This entry records calculated density, bulk modulus and Poisson's ratio for 9 crystals of three elements. All values were obtained with SevenNet-l3i5+D3(BJ) as implemented in SevenNet 0.13.0.

```
crystal	structure	density (g/cm³)	bulk modulus (GPa)	Poisson's ratio
HfTiF8	P2	4.30	15	0.245
LiBiCl4	C2/m	3.88	14	0.261
Sb4Te3Se3	C2/m	6.39	34	0.294
YAlO3	Imma	5.32	194	0.300
LuNbS6	Pm	4.85	39	0.305
Co4SiGe3	R3	8.58	197	0.344
ZrHfO4	Pmmn	8.20	177	0.354
Ti2N2O	Cmc2_1	2.85	67	0.372
ZrSi4C5	R3m	3.84	187	0.394
```

On the whole, the Poisson's ratio is higher where the bulk modulus is higher, though the tendency is not strict. YAlO3 and Ti2N2O run against this tendency. YAlO3 has the higher bulk modulus of the two (194 GPa against 67 GPa), yet its Poisson's ratio is lower (0.300 against 0.372). The Poisson's ratio ranges from 0.245 for HfTiF8 to 0.394 for ZrSi4C5.